### Results for point defects in crystals that contain oxygen: maximum gap near the Fermi level, maximum atomic spin moment and change in volume per atom

The values in this table come from r2SCAN calculations in the unnamed code and cover the maximum gap near the Fermi level, maximum atomic spin moment and change in volume per atom of 10 point defects in crystals that contain oxygen.

| crystal | crystal structure | defect | max. gap near the Fermi level (eV) | max. spin moment of an atom (μB) | change in volume (%) |
|---|---|---|---|---|---|
| In2Si2O7 | Fd-3m | Ga-doped, cell of 44 atoms | 2.440 | 0.1 | 2.1 |
| ScAlO3 | R3c | 12.5% Pb | 2.146 | 0.1 | 6.4 |
| ScInSi2O7 | C2 | Mg-doped, cell of 44 atoms | 4.344 | 0.1 | -0.6 |
| Al5HO8 | P6_3mc | Ge-doped, cell of 28 atoms | 2.749 | 0.2 | 3.5 |
| ZrO2 | Pca2_1 | 12.5% Cd | 3.790 | 0.5 | 1.6 |
| Zr2HfTiO8 | P2 | N-doped, cell of 48 atoms | 1.572 | 0.6 | 0.5 |
| LaVO4 | P2_1/c | W-doped, cell of 24 atoms | 2.974 | 0.7 | 1.1 |
| Mg2ZnCd3O6 | Cm | Ni-doped, cell of 24 atoms | 0.344 | 1.6 | -3.1 |
| Ba3ZrHf2O9 | P4/mmm | Fe-doped, cell of 30 atoms | 0.741 | 3.2 | -2.6 |
| MnNiHO3 | Cmc2_1 | Al-doped, cell of 24 atoms | 1.631 | 3.4 | -1.4 |

A larger change in volume per atom tends to go with a smaller maximum atomic spin moment in this table. The tendency does not hold between ZrO2 with 12.5% Cd and Mg-doped ScInSi2O7: the change in volume per atom is 1.6 % for ZrO2 with 12.5% Cd and -0.6 % for Mg-doped ScInSi2O7, but the maximum atomic spin moment is 0.5 μB for ZrO2 with 12.5% Cd and 0.1 μB for Mg-doped ScInSi2O7, so ZrO2 with 12.5% Cd has the larger maximum atomic spin moment.